Listed below are the layer spacing and effective electron mass of 11 sheets that contain selenium, as calculated with rev-vdW-DF2 using VASP 6.6.1.

```
crystal         form  layer spacing (Å)  electron mass (mₑ)
SnSe2       2 layers              6.063                0.31
Ga2TeSe     3 layers              8.234                0.13
WSeS        3 layers              6.422                0.58
Sb4Se3S3    2 layers              5.789                0.28
BiSb3Te5Se  2 layers             10.146                0.09
AlSe        5 layers              5.459                0.46
BiSbTe2Se   3 layers             10.061                0.09
HfSeS       2 layers              6.047                0.33
WSe2        5 layers              6.557                0.52
PtSnSe4     3 layers              5.684                0.43
GaInSe2     2 layers              8.199                0.14
```

In general, a larger layer spacing is accompanied by a smaller effective electron mass. One deviation from the trend is found when WSe2 is compared with Sb4Se3S3: with a larger layer spacing (6.557 Å against 5.789 Å), WSe2 nevertheless has an effective electron mass that is larger (0.52 mₑ against 0.28 mₑ).

The largest layer spacing in the table is found for BiSb3Te5Se, at 10.146 Å, and the smallest for AlSe, at 5.459 Å. The 3 crystals that contain tellurium have a mean layer spacing of 9.480 Å, whereas the mean for the remaining crystals is 6.277 Å.